This table collects calculated ionisation energy, electron affinity and band gap for 9 films with (100) faces that contain oxygen, obtained with HSE06@PBE as implemented in GPAW. Geometries come from an earlier relaxation with r2SCAN.

\begin{tabular}{lrrrrr}
\hline
crystal & crystal structure & film & ionisation energy (eV) & electron affinity (eV) & band gap (eV) \\
\hline
Al2O3(100) & C2/m & 17.2 Å & 8.1 & 1.9 & 6.2 \\
HfO2(100) & Pca2\_1 & 7.8 Å & 8.4 & 2.4 & 5.9 \\
CaLaAlO4(100) & I4mm & 7.4 Å & 5.9 & 1.4 & 4.5 \\
GeO2(100) & rutile & 6.6 Å & 9.8 & 5.7 & 4.1 \\
Ga2O3(100) & C2/m & 6.0 Å & 8.3 & 4.4 & 3.9 \\
HfGeO4(100) & Cmmm & 6.5 Å & 9.3 & 5.9 & 3.4 \\
ZrSO(100) & P4/nmm & 7.2 Å & 6.4 & 3.4 & 3.0 \\
NaSbO3(100) & Pnma & 5.5 Å & 7.4 & 4.5 & 3.0 \\
SnO2(100) & Pbcn & 9.5 Å & 9.3 & 6.5 & 2.7 \\
\hline
\end{tabular}

On the whole, the ionisation energy follows the electron affinity, with a larger electron affinity usually accompanied by a higher ionisation energy. This does not hold for NaSbO3(100) and HfO2(100). The electron affinity of NaSbO3(100) is larger (4.5 eV against 2.4 eV), while its ionisation energy is lower (7.4 eV against 8.4 eV). Likewise, the pair of ZrSO(100) and Al2O3(100) does not follow the pattern, since ZrSO(100) has the larger electron affinity (3.4 eV against 1.9 eV) while its ionisation energy (6.4 eV) is lower than that of Al2O3(100) (8.1 eV). Among these crystals, the largest electron affinity belongs to SnO2(100), at 6.5 eV, and the smallest to CaLaAlO4(100), at 1.4 eV.